**Summary of elastic constant C44, Young's modulus, density and elastic constant C12 for crystals of three elements**

The following table gives the elastic constant C44, Young's modulus, density and elastic constant C12 of 14 crystals of three elements, as calculated in UPET 0.3.1 with PET-OMat-S.

```
crystal,C44 (GPa),Young's modulus (GPa),density (g/cm³),C12 (GPa)
VWB4 (P-6m2),219.56,524,8.7,110
Co5NiCu2 (P4/mmm),118.26,201,9.0,78
Ga2InN3 (P-3m1),98.24,267,7.5,131
TaAl10Fe (P312),74.97,169,4.6,60
TaRuC2 (P4/mmm),63.05,270,11.9,331
Ni3CuAg2 (P3m1),36.73,124,9.4,121
Al4NiRu (R-3m),36.24,100,4.6,90
CrReO4 (P-43m),29.40,47,5.7,24
NiPdGe4 (R-3m),26.98,69,7.3,83
CuSiP2 (I-42d),23.04,41,3.5,96
Y4GaN5 (R3m),22.36,87,4.8,88
In4AgAu (P4/mmm),20.04,46,8.4,32
NaZnAs (P4/nmm),19.60,50,4.3,15
Mn2TeS (P3m1),6.44,27,4.2,25
```

- At the upper end of the density values is TaRuC2, with 11.9 g/cm³. At the lower end is CuSiP2, with 3.5 g/cm³.
- In most cases, a higher Young's modulus goes together with a higher density.
- Compare TaAl10Fe and In4AgAu: the Young's modulus is higher for TaAl10Fe (169 GPa as opposed to 46 GPa), yet the density of TaAl10Fe is lower, at 4.6 g/cm³ against 8.4 g/cm³.
- The same departure from the tendency is seen for Ga2InN3 relative to Ni3CuAg2. Ga2InN3 has a higher Young's modulus, 267 GPa as opposed to 124 GPa. Its density is nevertheless lower, at 7.5 g/cm³ compared with 9.4 g/cm³ for Ni3CuAg2.
- Two crystals with nearly equal Young's modulus are Ga2InN3 (267 GPa) and TaRuC2 (270 GPa). Their density still differs clearly: 7.5 g/cm³ for Ga2InN3, 11.9 g/cm³ for TaRuC2.